### Calculated density, bulk modulus and Young's modulus of crystals that contain silicon

Listed: 10 crystals that contain silicon, with their density, bulk modulus and Young's modulus from SevenNet-l3i5+D3(BJ) calculations in SevenNet.

```
crystal          structure  density (g/cm³)  bulk modulus (GPa)  Young's modulus (GPa)
SiC                 P6_3mc              3.2                 217                    315
SiGeSn2O8              P-1              6.2                 202                    290
SiGe2SnO8             Immm              5.9                 209                    285
Si3Sn3N8              Imm2              6.0                 236                    263
Hf2SiGeO8            I-4m2              7.2                 221                    247
Si3Ge2SnN8              Pm              4.6                 136                    186
SiGeSnN4                Pm              5.0                 163                    140
SiGe2Sn3N8              Pm              5.4                 110                    121
Sr3TaGa3Si2O14        P321              5.1                 100                    118
SiH22C16Br6N2F2        P-1              2.3                  11                      9
```

Of all entries, Si3Sn3N8 has the highest bulk modulus and SiH22C16Br6N2F2 the lowest: 236 GPa and 11 GPa. Crystals with a higher bulk modulus mostly have a higher Young's modulus as well. Counterexample: Hf2SiGeO8 and SiGeSn2O8. Bulk modulus: 221 GPa and 202 GPa. Young's modulus: 247 GPa and 290 GPa. So Hf2SiGeO8 has the higher bulk modulus and yet the lower Young's modulus.